The volume per atom and formation energy of 8 crystals of space group Pmn2_1 were computed with VASP, using PBEsol, and are shown in the following table. Unlike the other columns, the mean atomic mass is taken from the formula, not from the calculations.

```
crystal     volume per atom (Å³)  mean atomic mass (u)  formation energy (eV/atom)
HfNbO4                    19.813                  55.9                      −2.902
Li2MnAlO4                 10.214                  20.0                      −2.225
Zr2AlSb                   20.658                  82.8                      −0.609
Ni4SiGe                   11.052                  55.9                      −0.493
Fe3NiAsP                  11.260                  55.4                      −0.377
PtRuRe2Si2                13.632                 120.8                      −0.283
AuPdGe2                   17.260                 112.2                      −0.227
Ag3Au3Sn2                 18.445                 144.0                      −0.052
```

If one sorts the crystals by formation energy, the mean atomic mass mostly increases along with it: a higher formation energy tends to come with a higher mean atomic mass. The tendency does not hold for Fe3NiAsP and Zr2AlSb. With −0.377 eV/atom against −0.609 eV/atom, Fe3NiAsP has the higher formation energy, but with 55.4 u against 82.8 u, its mean atomic mass is lower.